## The mean nearest-neighbour distance and band gap of crystals that contain indium

In the table below are the mean nearest-neighbour distance and band gap of 14 crystals that contain indium. These values were not taken from elsewhere but calculated by us with PBE+D3(BJ) in GPAW.

```
crystal       structure  mean nearest-neighbour distance (Å)  band gap (eV)
InAgCl4            C2/m                               2.5605           1.80
Al2InP3            P3m1                               2.3850           1.26
AlGa6InAs4P4         P1                               2.4083           0.97
Ga7InSe7S          P3m1                               2.4765           0.78
AlInPCl             R3m                               2.5713           0.46
AlInSe3              Cm                               2.5324           0.46
In8Te2Se3S3          Pm                               2.6140           0.45
InBi          NiAs type                               3.1308           0.00
In3Sb2As           Imm2                               2.7046           0.00
In2SbAsTe5Se         Pm                               2.8834           0.00
InAg            WC type                               2.9373           0.00
InTlSe3             R3m                               2.7539           0.00
TaInGe2Te8           Cm                               2.7552           0.00
VInSe2O2          P-6m2                               2.4161           0.00
```

The table suggests that a larger mean nearest-neighbour distance goes, more often than not, with a smaller band gap. The comparison between AlInPCl and VInSe2O2 runs the other way. Although the mean nearest-neighbour distance of AlInPCl is larger, at 2.5713 Å against 2.4161 Å, its band gap is larger, at 0.46 eV against 0.00 eV.